Calculations with PET-OMat-S+D3(BJ) in UPET 0.3.1 provide the density and mean nearest-neighbour distance of the 15 crystals that contain titanium gathered in the table below. The mean atomic mass is listed alongside the calculated values, although it follows simply from the composition given by the formula.

| crystal | density (g/cm³) | mean atomic mass (u) | mean nearest-neighbour distance (Å) |
|---|---|---|---|
| TiPtSi (Pnma) | 10.4 | 90 | 2.4525 |
| TiSnPb2O6 (I4/m) | 8.7 | 68 | 2.1177 |
| TiCo2MoSi2 (Pmc2_1) | 7.1 | 53 | 2.3419 |
| BaTiO3 (cubic perovskite) | 6.0 | 47 | 2.1693 |
| BaTiO3 (P4mm) | 5.9 | 47 | 2.0961 |
| TiIrBr6 (C2/c) | 5.7 | 90 | 2.5099 |
| TiZnN2 (P3m1) | 5.5 | 35 | 1.9798 |
| Li2La2Ti3O10 (I4/mmm) | 5.1 | 35 | 1.9824 |
| TiO2 (P4_2/nmc) | 4.5 | 27 | 1.8939 |
| ZrTi2VO8 (Cm) | 4.0 | 30 | 1.8755 |
| Li2TiO3 (C2/c) | 3.6 | 18 | 1.9803 |
| TiF4 (I4/mmm) | 3.2 | 25 | 1.8584 |
| TiCl4 (P2/c) | 2.5 | 38 | 2.2541 |
| Ti3GeO8 (P312) | 2.2 | 29 | 1.7888 |
| TiO2 (Fd-3m) | 1.8 | 27 | 1.8168 |

Comparing the mean nearest-neighbour distance with the mean atomic mass, one finds that the two mostly rise together, a larger mean nearest-neighbour distance going with a higher mean atomic mass in most of the table. A departure from this tendency is seen for Li2TiO3 and Ti3GeO8. Of the two, Li2TiO3 has the larger mean nearest-neighbour distance, 1.9803 Å compared with 1.7888 Å, whereas its mean atomic mass, 18 u, is lower than the 29 u of Ti3GeO8. Among these crystals the mean nearest-neighbour distance is largest for TiIrBr6, at 2.5099 Å, and smallest for Ti3GeO8, at 1.7888 Å.